Computed maximum shift of a host atom and gap between filled and empty levels for point defects in crystals that contain tin

Here are the maximum shift of a host atom and gap between filled and empty levels of 15 point defects in crystals that contain tin, as obtained from r2SCAN calculations with the unnamed plane-wave code.

\begin{tabular}{lrrrr}
\hline
crystal & crystal structure & defect & max. shift of a host atom (Å) & gap between filled and empty levels (eV) \\
\hline
Si7Sn3 & R3m & Si vacancy (site 1 of 7), cell of 29 atoms & 2.128 & 0.00 \\
HfSn3O8 & C222 & Hf interstitial, cell of 37 atoms & 1.732 & 0.92 \\
In2SnTe & I-42d & In vacancy, cell of 31 atoms & 0.826 & 0.00 \\
Ga4SiSnO10 & Amm2 & O vacancy (site 4 of 6), cell of 47 atoms & 0.645 & 2.09 \\
MgSnO2 & P2\_1/m & O vacancy (next to 3 Mg and 1 Sn), cell of 31 atoms & 0.615 & 0.79 \\
SiGe4Sn3 & Cm & Sn vacancy (site 2 of 3), cell of 31 atoms & 0.580 & 0.00 \\
BeSnAs2 & I-42d & As vacancy, cell of 31 atoms & 0.482 & 0.04 \\
ZrPdSn & half-Heusler & O interstitial, cell of 25 atoms & 0.430 & 0.30 \\
Cu2HgSnSe4 & I-42m & Sn-on-Se antisite, cell of 32 atoms & 0.418 & 0.00 \\
Si3SnC4 & P-43m & Sn-on-Si antisite, cell of 64 atoms & 0.212 & 1.95 \\
SiGe2Sn3N8 & Pm & Sn-on-Ge antisite (site 1 of 2), cell of 28 atoms & 0.174 & 1.54 \\
Ge5SnN8 & Pm & N vacancy (site 5 of 8), cell of 27 atoms & 0.164 & 0.05 \\
Ge2SnTe2Se & Cm & Ge-on-Sn antisite, cell of 24 atoms & 0.121 & 0.61 \\
SiGe4SnN8 & I-4 & Si-on-Ge antisite, cell of 28 atoms & 0.108 & 2.23 \\
SiGe4Sn & P3m1 & Cu interstitial, cell of 55 atoms & 0.075 & 0.00 \\
\hline
\end{tabular}

The gap between filled and empty levels does not follow the maximum shift of a host atom in any clear way across these crystals. The 6 crystals that contain germanium have a mean maximum shift of a host atom of 0.204 Å, against 0.832 Å for the rest. The Si vacancy in Si7Sn3 has the largest maximum shift of a host atom in the table at 2.128 Å, and the Cu interstitial in SiGe4Sn the smallest maximum shift of a host atom at 0.075 Å.